I calculated the mean nearest-neighbour distance and surface energy of 9 films with (110) faces that contain germanium with MACE-MPA-0, using MACE, and collected the results in the following table.

| crystal | crystal structure | film | mean nearest-neighbour distance (Å) | surface energy (J/m²) |
|---|---|---|---|---|
| TiVSi2Ge2(110) | F222 | 6.3 Å | 2.468 | 1.68 |
| NbWGe4(110) | C2/m | 6.2 Å | 2.663 | 1.48 |
| TiNbGe4(110) | F222 | 6.5 Å | 2.589 | 1.46 |
| MnNi2Ge(110) | Heusler | 4.0 Å | 2.481 | 1.29 |
| NiIrSiGe(110) | Pmm2 | 9.1 Å | 2.411 | 0.80 |
| NiPtSiGe(110) | P4mm | 7.0 Å | 2.463 | 0.78 |
| CoPdSiGe(110) | P4mm | 9.3 Å | 2.379 | 0.71 |
| ZnGeP2(110) | I-42d | 5.8 Å | 2.328 | 0.66 |
| CoGe(110) | CsCl type | 10.2 Å | 2.435 | 0.52 |

Of all the crystals in the table, TiVSi2Ge2(110) had the highest surface energy (1.68 J/m²), and CoGe(110) had the lowest surface energy (0.52 J/m²). When the crystals were compared, those with a larger mean nearest-neighbour distance mostly also had a higher surface energy. An exception to this was TiNbGe4(110): its mean nearest-neighbour distance (2.589 Å) was larger than that of TiVSi2Ge2(110) (2.468 Å), but its surface energy (1.46 J/m²) was lower than that of TiVSi2Ge2(110) (1.68 J/m²). Although the mean nearest-neighbour distance of TiVSi2Ge2(110) (2.468 Å) was very close to that of NiPtSiGe(110) (2.463 Å), the surface energy was clearly different: 1.68 J/m² for TiVSi2Ge2(110) and 0.78 J/m² for NiPtSiGe(110).